The table lists the density and mean nearest-neighbour distance of 8 crystals of space group Cmmm, calculated with PET-MAD-S 1.6 in UPET 0.3.1. Unlike the other columns, the mean atomic mass follows directly from the formula.

| crystal | mean atomic mass (u) | density (g/cm³) | mean nearest-neighbour distance (Å) |
|---|---|---|---|
| InWO4 | 60.4 | 8.43 | 1.9760 |
| Sr4RuMoO8 | 48.2 | 5.81 | 2.1105 |
| Hf2GeSnO8 | 56.4 | 8.07 | 1.9700 |
| Si3SnO8 | 27.6 | 5.20 | 1.8022 |
| VRuO4 | 36.0 | 5.97 | 1.9056 |
| AlTl4AgH8 | 68.6 | 6.49 | 2.0075 |
| CaMgF4 | 23.4 | 2.92 | 2.0385 |
| MgZnF4 | 27.6 | 4.10 | 1.9934 |

The mean atomic mass and the density generally rise together across the table. The tendency does not hold for Sr4RuMoO8 and VRuO4. Although Sr4RuMoO8 has the higher mean atomic mass, 48.2 u compared with 36.0 u, its density of 5.81 g/cm³ is lower than the 5.97 g/cm³ of VRuO4.